For 8 films with (111) faces, the table gives the electron affinity and band gap as we calculate them with PBEsol, using GPAW 26.7.0.

| crystal | crystal structure | film | electron affinity (eV) | band gap (eV) |
|---|---|---|---|---|
| Li2Se(111) | antifluorite | 10.3 Å | 1.41 | 3.166 |
| SnF2(111) | fluorite | 10.0 Å | 2.73 | 2.928 |
| C(111) | diamond | 12.3 Å, H-capped | 0.79 | 2.725 |
| Na2S(111) | – | 11 Å, Na at the surface | 1.65 | 2.422 |
| Cs2TiCl6(111) | Fm-3m | 17.6 Å | 4.31 | 2.281 |
| Si3H(111) | – | 9 Å, H-capped, H at the surface | 3.78 | 1.005 |
| Ag2O(111) | Pn-3m | 5.4 Å | 4.66 | 0.736 |
| Mg3BeSi2(111) | – | 15 Å, Be at the surface | 4.58 | 0.222 |

Of all entries, Li2Se(111) shows the largest band gap (3.166 eV) and Mg3BeSi2(111) the smallest band gap (0.222 eV). We see band gap and electron affinity move in opposite directions in most rows: a crystal with a larger band gap usually has a smaller electron affinity. Li2Se(111) and C(111) go against this tendency. The band gap of Li2Se(111) is larger (3.166 eV against 2.725 eV), yet its electron affinity is larger (1.41 eV against 0.79 eV).